# Table of mean nearest-neighbour distance and density for crystals of four elements

The values in the table are computed ones: the mean nearest-neighbour distance and density of 7 crystals of four elements, from r2SCAN0 runs in the unnamed plane-wave code.

| crystal | mean nearest-neighbour distance (Å) | density (g/cm³) |
|---|---|---|
| Ca3NbVO8 (Cm) | 1.88 | 3.7 |
| LaYV2O8 (I-4) | 1.82 | 5.1 |
| Al2GaAg3Se6 (C2) | 2.47 | 5.2 |
| Ga3CuAs2Se2 (P-4m2) | 2.43 | 5.5 |
| Ca2TiPtO6 (I4/m) | 2.03 | 6.2 |
| Ga3AuAs2Se2 (P-4m2) | 2.45 | 6.4 |
| Ti2PdPtGe2 (P-4m2) | 2.55 | 8.8 |

A larger mean nearest-neighbour distance is usually found in the crystals with a higher density, although not in every case. Compare Ca2TiPtO6 with Al2GaAg3Se6. Although Ca2TiPtO6 has a higher density (6.2 g/cm³ versus 5.2 g/cm³), its mean nearest-neighbour distance is smaller (2.03 Å versus 2.47 Å).